### Point defects in crystals that contain zinc compared by distance to the site's neighbours and change in volume per atom

Calculations with PET-OMat-S in UPET 0.3.1 supplied the distance to the site's neighbours and change in volume per atom shown for the 6 point defects in crystals that contain zinc in this table.

```
crystal      crystal structure                      defect  mean distance to neighbours (Å)  change in volume (%)
Mg3ZnO4                  Pm-3m  Li-doped, cell of 64 atoms                            2.168                 -0.14
Zn3CdHg2Se6                 Cm                    16.7% Al                            2.476                  0.92
ZnS                     P6_3mc  Ru-doped, cell of 48 atoms                            2.321                  0.00
ZnCdSe2                   P3m1  Br-doped, cell of 36 atoms                            2.843                  0.85
Zn3Cd2SeS4                 R3m                      25% As                            2.611                  2.00
ZnAg2SiS4                   Pc  Se-doped, cell of 32 atoms                            2.534                  0.94
```

The largest distance to the site's neighbours in the set belongs to Br-doped ZnCdSe2 (2.843 Å), and the smallest belongs to Li-doped Mg3ZnO4 (2.168 Å). Sorting the table by distance to the site's neighbours shows the change in volume per atom changing in the same direction in most cases, if not in all.

Not every pair follows it, however. For Br-doped ZnCdSe2 the distance to the site's neighbours is 2.843 Å and for Se-doped ZnAg2SiS4 it is 2.534 Å, so Br-doped ZnCdSe2 has the larger distance to the site's neighbours, but its change in volume per atom of 0.85 % is smaller than the 0.94 % found for Se-doped ZnAg2SiS4. The 3 crystals that contain selenium have a mean distance to the site's neighbours of 2.643 Å, while the remaining ones average 2.341 Å.